Calculated distance to the site's neighbours, change in volume per atom and density of states near the Fermi level of 14 point defects in crystals that contain copper are collected in the table. All values were obtained with PBEsol in Quantum ESPRESSO.

```
crystal     crystal structure                      defect  mean distance to neighbours (Å)  change in volume (%)  DOS within 0.4 eV of the Fermi level (states/eV per atom)
Cu3Ag3Sn2                  Pm                    16.7% Cd                           2.9475                   2.2                                                       0.25
SrCuSb               P6_3/mmc                    12.5% Sc                           3.2276                  -3.4                                                       0.38
Ti3CoCuRu                P4mm  Sc-doped, cell of 24 atoms                           2.8090                   1.1                                                       0.90
Al2Cu            antifluorite  Fe-doped, cell of 24 atoms                           2.4184                  -0.3                                                       0.37
CaCuP                P6_3/mmc                      25% Ge                           2.3081                   3.4                                                       0.20
SrCu4As2                 R-3m                    12.5% Si                           2.6775                  -0.1                                                       0.27
ZnCu                CsCl type                    6.25% Fe                           2.5031                  -0.4                                                       0.29
KCu4S3                 P4/mmm   P-doped, cell of 32 atoms                           2.3169                   0.5                                                       0.40
Al2Cu2Rh                  R3m                      25% Si                           2.5974                  -0.9                                                       0.45
CuAg4AuSn4                 Pm                      25% Pb                           3.1178                   1.5                                                       0.35
SrCuP                P6_3/mmc                    12.5% Ni                           2.2831                  -0.5                                                       0.21
Al10Cu4Ru                R-3m                      10% Cd                           2.5867                   2.4                                                       0.34
NiCu2Ag                P2_1/m                      25% Li                           2.5707                   1.1                                                       0.57
AlCu2Ag                    Pm                      25% Au                           2.7250                   0.1                                                       0.27
```

Values of the change in volume per atom lie between -3.4 %, for SrCuSb with 12.5% Sc, and 3.4 %, for CaCuP with 25% Ge. In this table, the change in volume per atom and the density of states near the Fermi level vary largely independently of each other. For the 3 crystals that contain strontium, the mean change in volume per atom is -1.3 %. The remaining crystals average 1.0 %.